# Calculated band gaps of crystals of four elements

Below are the band gaps of 11 crystals of four elements, as calculated using PW91 in Quantum ESPRESSO 7.5. Before these calculations, all structures had been relaxed using r2SCAN. Unlike the other columns, the mean atomic mass is fixed by the formula and not calculated.

```
crystal             band gap (eV)  mean atomic mass (u)
ZrHfTi2N4 (Cmme)             0.00                    53
ZrHfCN (Cm)                  0.00                    74
Ti3VWSi3 (P6_322)            0.00                    58
Cu6SbAsSe8 (Amm2)            0.00                    76
AlInSn4N2 (P-6m2)            0.00                    81
Tl3AsSe2S (Cm)               0.73                   125
ScAlIn2N4 (I-4m2)            0.78                    45
YScIn2N4 (I-4m2)             1.15                    52
ZnBeTeS (Cm)                 1.76                    59
NaLaTi2O6 (P4/mmm)           2.00                    35
RbKCa2F6 (Fm-3m)             6.49                    32
```

There is a general tendency for the band gap to be smaller where the mean atomic mass is higher. Tl3AsSe2S and ZrHfTi2N4 are an exception: the mean atomic mass of Tl3AsSe2S is higher (125 u against 53 u), but its band gap of 0.73 eV is larger than that of ZrHfTi2N4 (0.00 eV).